### Data brief: band gap, effective hole mass and lattice parameter a of crystals of space group P-4m2

Below are 10 crystals of space group P-4m2 with their band gap, effective hole mass and lattice parameter a. All values were calculated with revTPSS using VASP.

```
crystal,band gap (eV),hole mass (mₑ),a (Å)
LuNbO4,1.5,1.24,3.527
ScNbO4,1.9,1.22,3.507
Ti2PdPtSiGe,0.8,0.80,4.152
Ti2Pt2SiGe,0.9,0.71,4.162
AlInP2,1.6,0.26,4.019
Cd2SeS,0.9,0.24,4.263
ZnCdTe2,1.1,0.19,4.443
GaInP2,1.0,0.17,4.005
Ga2AsP,1.2,0.16,3.932
InAlSb2,0.7,0.11,4.498
```

The band gap and the lattice parameter a broadly run in opposite directions: crystals with a larger band gap generally have a smaller lattice parameter a. Compare ZnCdTe2 with Ti2PdPtSiGe: the band gap is 1.1 eV against 0.8 eV, so larger for ZnCdTe2, while the lattice parameter a of ZnCdTe2 is larger, 4.443 Å against 4.152 Å. Another exception is AlInP2. Although it has a larger band gap than Ga2AsP (1.6 eV compared with 1.2 eV), its lattice parameter a of 4.019 Å is larger than the 3.932 Å found for Ga2AsP. Values of band gap range from 0.7 eV for InAlSb2 to 1.9 eV for ScNbO4.